For this report, the minimum direct gaps of 9 crystals that contain scandium were calculated with PBE using GPAW 26.7.0, and the results are collected in the following table. These calculations start from crystal structures which had been relaxed with PBE+D3(BJ) beforehand. While the other values come from the calculations, the mean atomic mass is fixed by the formula of each crystal.

```
crystal	structure	minimum direct gap (eV)	mean atomic mass (u)
ScAlO3	P3m1	3.625	24.0
YScO3	P3m1	4.043	36.4
ScInO3	P3m1	1.242	41.6
ScTaCl8	P2	2.113	51.0
ScBiO3	Pmm2	1.138	60.4
Sc2Sb2Te3S3	Cm	0.821	81.2
ScTa2BiSe8	P2	0.489	104.0
ScSb3Te4Se2	Pm	0.632	107.9
ScBi2SbTe6	Cm	0.708	135.0
```

Crystals with a higher mean atomic mass tend to have a smaller minimum direct gap, although this is a general tendency and not a strict rule. ScBi2SbTe6 does not follow this trend, however: its mean atomic mass is higher than that of ScTa2BiSe8 (135.0 u against 104.0 u), yet its minimum direct gap, 0.708 eV, is larger than the 0.489 eV of ScTa2BiSe8. Of all the crystals in the table, YScO3 has the largest minimum direct gap at 4.043 eV, while ScTa2BiSe8 has the smallest minimum direct gap at 0.489 eV. If the table is split into the 4 crystals that contain oxygen and the others, the mean minimum direct gap is 2.512 eV for the first group and 0.953 eV for the second.

Whether all of these crystals can be made is not something these calculations can show, and some of them are purely hypothetical.